The table lists elastic constant C11 and volume per atom for 10 crystals that contain magnesium. All values were calculated at the PBE level with Quantum ESPRESSO 7.5.

```
crystal	structure	C11 (GPa)	volume per atom (Å³)
MgGeO3	R-3	333	10.1
MgO	wurtzite	187	12.2
MgNi3Si	Pm-3m	269	15.1
MgRh	CsCl type	171	15.2
MgAu	CsCl type	99	18.0
MgCdAg2	Heusler	78	18.9
RbMgScN2	P-4m2	119	20.5
MgTe	rock salt	90	26.7
MgTe	wurtzite	51	34.5
Y2MgTe4	P-6m2	37	40.8
```

Y2MgTe4 has the largest volume per atom here (40.8 Å³). MgGeO3 has the smallest (10.1 Å³). In this table, the elastic constant C11 tends to drop as the volume per atom rises. Compare MgNi3Si (volume per atom 15.1 Å³, elastic constant C11 269 GPa) with MgO (volume per atom 12.2 Å³, elastic constant C11 187 GPa). Here the crystal with the larger volume per atom has the higher elastic constant C11. The mean volume per atom is 34.0 Å³ for the 3 crystals that contain tellurium. It is 15.7 Å³ for all other entries.